# Crystals of two elements and their calculated Fermi velocity and density of states near the Fermi level

The Fermi velocity and density of states near the Fermi level of 14 crystals of two elements were calculated with SCAN, using GPAW, and are collected in the table. Geometries were taken from a prior relaxation with PBEsol. Mean atomic masses were determined from the formulas and are not computed results.

| crystal | mean atomic mass (u) | mean Fermi velocity (×10⁵ m/s) | DOS within 0.2 eV of the Fermi level (states/eV per atom) |
|---|---|---|---|
| LiZn (Fd-3m) | 36.2 | 10.686 | 0.3 |
| Al3Ag (Cu3Au type) | 47.2 | 12.969 | 0.3 |
| NbC (WC type) | 52.5 | 3.857 | 0.8 |
| NbC (P6_3/mmc) | 52.5 | 6.251 | 0.4 |
| BaSi2 (P6/mmm) | 64.5 | 5.754 | 0.6 |
| Na3Hg (Fm-3m) | 67.4 | 7.842 | 0.4 |
| Fe3Sn (Fm-3m) | 71.6 | 3.363 | 0.8 |
| CsSi (Cmcm) | 80.5 | 3.374 | 0.5 |
| TiSn (P6_3/mmc) | 83.3 | 2.637 | 0.4 |
| WMo (Cmme) | 139.9 | 7.950 | 0.5 |
| IrMo (WC type) | 144.1 | 6.257 | 0.7 |
| PtSn2 (fluorite) | 144.2 | 9.165 | 0.3 |
| NbW3 (P2/m) | 161.1 | 8.204 | 0.4 |
| TaAu (P4/mmm) | 189.0 | 7.123 | 0.6 |

Among the entries, the highest Fermi velocity belongs to Al3Ag, at 12.969 ×10⁵ m/s, and the lowest to TiSn, at 2.637 ×10⁵ m/s. Across the table, density of states near the Fermi level and Fermi velocity tend to run in opposite directions: crystals with a higher density of states near the Fermi level mostly have a lower Fermi velocity.

Comparing IrMo with TiSn gives a counterexample. The density of states near the Fermi level of IrMo (0.7 states/eV per atom) exceeds that of TiSn (0.4 states/eV per atom), while the Fermi velocity of IrMo (6.257 ×10⁵ m/s) is higher than that of TiSn (2.637 ×10⁵ m/s). Likewise, WMo has a higher density of states near the Fermi level than NbC (P6_3/mmc) (0.5 states/eV per atom and 0.4 states/eV per atom, respectively), while the Fermi velocity of WMo (7.950 ×10⁵ m/s) is higher than that of NbC (P6_3/mmc) (6.251 ×10⁵ m/s).